We calculated the minimum direct gaps for 11 crystals of three elements, using r2SCAN-L in VASP 6.6.1, and collected the results in the table that follows. The starting point is a set of structures relaxed with HSE06, a different method from the one behind these results. We didn't calculate the mean atomic mass. You can read it off the chemical formula.

\begin{tabular}{lrrr}
\hline
crystal & structure & mean atomic mass (u) & minimum direct gap (eV) \\
\hline
AlAgTe2 & I-42d & 97.51 & 1.5 \\
Ge4Te3Se & Cm & 94.04 & 0.5 \\
LuSiO & R-3m & 73.02 & 1.2 \\
GaInP2 & P3m1 & 61.62 & 0.8 \\
AlWO4 & C2/m & 45.80 & 1.4 \\
HfTi3O8 & Immm & 37.51 & 2.3 \\
SrGeF6 & Fm-3m & 34.28 & 6.7 \\
AgBF4 & Cmcm & 32.45 & 3.5 \\
LiNbO3 & R3c & 29.57 & 3.8 \\
NaBF4 & Cmcm & 18.30 & 8.6 \\
LiBF4 & Cmcm & 15.62 & 8.8 \\
\hline
\end{tabular}

If you run down the column, LiBF4 has the largest minimum direct gap at 8.8 eV, and Ge4Te3Se has the smallest at 0.5 eV. On the whole, the higher the mean atomic mass, the smaller the minimum direct gap, as a rule rather than without fail. Compare AlAgTe2 with GaInP2. The mean atomic mass is higher for AlAgTe2 (97.51 u against 61.62 u), but the minimum direct gap of AlAgTe2 is larger (1.5 eV against 0.8 eV). If you split the table, the 4 crystals that contain fluorine come to a mean minimum direct gap of 6.9 eV, and the rest to 1.6 eV.